The table below lists the mean nearest-neighbour distance and surface energy of 20 films with (100) faces, all calculated with PBE in VASP.

```
crystal         crystal structure    film  mean nearest-neighbour distance (Å)  surface energy (J/m²)
SrSi(100)                    Cmcm   4.8 Å                                2.764                  0.823
TiWO4(100)                  I-4m2   3.9 Å                                1.868                  0.698
Ga3As2N(100)                I-4m2   7.6 Å                                2.207                  0.435
TiMo(100)                    Cmmm   9.5 Å                                2.620                  2.431
MoO2(100)                P4_2/mnm   4.7 Å                                1.911                  1.158
Nb2O5(100)                   C2/m  19.5 Å                                1.865                  0.595
ScTaO4(100)                  Cmmm  10.1 Å                                1.950                  2.022
HfTiC(100)                   Cmmm   3.5 Å                                2.163                  2.201
Te5Se(100)                     C2  17.5 Å                                2.757                  0.395
HfO2(100)                  Pca2_1  10.5 Å                                2.010                  1.180
BaClF(100)                 P4/nmm   6.6 Å                                2.749                  0.416
TaWN2(100)                   Imm2   5.8 Å                                2.106                  2.293
WP2(100)                     C2/m  11.2 Å                                2.421                  1.509
SnPbTeS(100)                 Pmmn   6.5 Å                                2.871                  0.416
CoNi4Si10(100)               C2/m  11.0 Å                                2.309                  1.409
MgZnO2(100)                Pmn2_1   6.6 Å                                1.927                  1.104
AuPd(100)                  P4/nmm   4.3 Å                                2.745                  1.282
LiMnAsO4(100)                 I-4  12.4 Å                                1.795                  0.509
Ca6MgAu(100)                 C2/m  17.7 Å                                3.052                  0.436
TaW(100)                     P2/m   6.6 Å                                2.666                  3.319
```

No clear connection between the surface energy and the mean nearest-neighbour distance emerges from these data. Averaged over the 3 crystals that contain tantalum, the surface energy is 2.545 J/m², compared with 1.000 J/m² for the remaining ones.